Calculations with SevenNet-l3i5 in SevenNet gave the shear modulus, elastic constant C11 and lattice parameter a of 10 crystals of the Cu3Au type, which are collected in the table.

```
crystal,shear modulus (GPa),C11 (GPa),a (Å)
FePt3,102,400.8,3.8971
CoPd3,68,237.6,3.8733
Pd3Ir,65,263.0,3.9323
PtW3,65,339.0,3.9977
Ni3Pd,62,237.7,3.6483
ZrNi3,61,260.3,3.7468
Cu3Pt,60,216.6,3.7238
VZn3,44,158.8,3.8326
Fe3Pd,25,151.0,3.7357
Sc3Tl,20,84.2,4.5248
```

- The elastic constant C11 ranges from 84.2 GPa for Sc3Tl to 400.8 GPa for FePt3.
- A higher shear modulus mostly goes together with a higher elastic constant C11 in this table.
- CoPd3 and ZrNi3 do not follow the tendency. The shear modulus is 68 GPa for CoPd3 and 61 GPa for ZrNi3, so higher for CoPd3, while the elastic constant C11 of CoPd3 (237.6 GPa) is lower than that of ZrNi3 (260.3 GPa).
- Averaged over the 3 crystals that contain platinum, the elastic constant C11 is 318.8 GPa, against 198.9 GPa for the remaining crystals.